Calculations with PBEsol in the unnamed plane-wave code supplied the distance to the site's neighbours and change in volume per atom of the 10 point defects in crystals that contain indium shown in the table.

| crystal | crystal structure | defect | mean distance to neighbours (Å) | change in volume (%) |
|---|---|---|---|---|
| In2SbAs | I-42d | P-doped, cell of 32 atoms | 2.5772 | −0.66 |
| GaInAsP | Cm | 12.5% Hf | 2.5562 | 0.18 |
| Ga2InSbAs2 | Imm2 | Ge-doped, −1% biaxial strain in the (001) plane, cell of 30 atoms | 2.5391 | 0.43 |
| Ga2In6As7P | Pm | Si-doped, cell of 32 atoms | 2.4041 | −0.06 |
| AlInP2 | P3m1 | Ga-doped, cell of 36 atoms | 2.4015 | −0.05 |
| In2AsN | R3m | Cd-doped, cell of 28 atoms | 2.3791 | −0.49 |
| CuInS2 | I-42d | 12.5% Mo | 2.2786 | 2.16 |
| In2O3 | R3m | Ce-doped, cell of 35 atoms | 2.1637 | 2.13 |
| Ga3In2AsN4 | P1 | Sn-doped, cell of 30 atoms | 2.1326 | 2.57 |
| Ga3InCu4O8 | P2/m | 25% Pd | 1.9814 | 0.76 |

In most pairs of crystals, the one whose change in volume per atom is larger has the smaller distance to the site's neighbours. One departure from the trend concerns GaInAsP with 12.5% Hf and Cd-doped In2AsN. The change in volume per atom is 0.18 % for GaInAsP with 12.5% Hf and −0.49 % for Cd-doped In2AsN, while the distance to the site's neighbours is 2.5562 Å and 2.3791 Å respectively, so the distance to the site's neighbours of GaInAsP with 12.5% Hf is larger. Likewise, Ge-doped Ga2InSbAs2 and Ga-doped AlInP2 do not follow the pattern. With 0.43 %, Ge-doped Ga2InSbAs2 has the larger change in volume per atom of the two, compared with −0.05 % for Ga-doped AlInP2, yet the distance to the site's neighbours of Ge-doped Ga2InSbAs2 (2.5391 Å) is larger than that of Ga-doped AlInP2 (2.4015 Å). Of all entries, the largest change in volume per atom belongs to Sn-doped Ga3In2AsN4 (2.57 %) and the smallest change in volume per atom to P-doped In2SbAs (−0.66 %).